With PBE in VASP, the outward shift of the neighbours and density of states near the Fermi level were calculated for 11 point defects in crystals that contain titanium. The table collects the results.

```
crystal      crystal structure                                                                      defect  mean outward shift of neighbours (Å)  DOS within 0.4 eV of the Fermi level (states/eV per atom)
ZrTiSi2                 Pmn2_1                                                Ti vacancy, cell of 31 atoms                                 −0.07                                                       0.45
Ti3Co3Si2Ge              P-62m                                                Si vacancy, cell of 26 atoms                                 −0.11                                                       0.74
HfTiSi4                   P2/c                                                Ti vacancy, cell of 23 atoms                                 −0.04                                                       0.43
TiTaCN                     R3m                                                Ti vacancy, cell of 27 atoms                                  0.07                                                       0.27
TiTaSi2                   Immm  Ta-on-Ti antisite, +1% biaxial strain in the (010) plane, cell of 32 atoms                                  0.03                                                       0.51
TiNb2CN2                  I4mm                         N vacancy (next to 2 Nb and 4 Ti), cell of 29 atoms                                  0.10                                                       0.41
ZrTiCrN3                  P3m1                                         Ti-on-Cr antisite, cell of 24 atoms                                  0.02                                                       0.40
Ti3TaN4                  P-3m1                           Ta-on-Ti antisite (site 1 of 2), cell of 32 atoms                                  0.00                                                       0.59
ZrTiAl2Sb2                F222                                         Ti-on-Sb antisite, cell of 36 atoms                                 −0.05                                                       0.58
Ti2Al3Co3                P-4m2                        Ti vacancy (next to 8 Al and 4 Co), cell of 31 atoms                                 −0.07                                                       0.91
TiSi                      Pnma                                         Ti-on-Si antisite, cell of 32 atoms                                  0.05                                                       0.56
```

- The largest outward shift of the neighbours in the table belongs to the N vacancy in TiNb2CN2, at 0.10 Å, and the smallest to the Si vacancy in Ti3Co3Si2Ge, at −0.11 Å.
- Across the table, a lower density of states near the Fermi level is mostly found in crystals whose outward shift of the neighbours is larger.
- One exception is the Ta-on-Ti antisite in Ti3TaN4: its outward shift of the neighbours is larger than that of the Ti vacancy in ZrTiSi2 (0.00 Å against −0.07 Å), yet its density of states near the Fermi level is higher, at 0.59 states/eV per atom against 0.45 states/eV per atom.
- Of the entries, 4 contain nitrogen. Their mean outward shift of the neighbours is 0.05 Å, while the remaining crystals average −0.04 Å.